Below are the ionisation energy and minimum direct gap of 8 films that contain indium. None of these numbers are measured. They come from PBE calculations done in the unnamed code.

| crystal | crystal structure | film | ionisation energy (eV) | minimum direct gap (eV) |
|---|---|---|---|---|
| Ga3InP4(11-20) | P3m1 | 7.9 Å | 5.5 | 1.8 |
| Al2GaIn2P5(11-20) | R3m | 8.0 Å | 5.5 | 1.7 |
| AlGaIn2P4(010) | Cm | 6.1 Å | 5.4 | 0.8 |
| AlGaIn3Sb3N2(010) | Cm | 4.0 Å | 5.1 | 1.6 |
| In2PN(11-20) | P3m1 | 9.7 Å | 5.1 | 0.4 |
| AlInCu2O4(10-10) | P-3m1 | 13.5 Å | 4.9 | 0.7 |
| In3Sb2As(010) | Imm2 | 6.9 Å | 4.8 | 0.7 |
| GaIn4Sb5(100) | I-4m2 | 7.0 Å | 4.6 | 0.3 |

The ionisation energy and the minimum direct gap broadly move together here. A higher ionisation energy usually means a larger minimum direct gap, though not in every case. The trend does not hold everywhere. In2PN(11-20) has a higher ionisation energy than AlInCu2O4(10-10) (5.1 eV vs. 4.9 eV), and still its minimum direct gap (0.4 eV) is smaller than that of AlInCu2O4(10-10) (0.7 eV).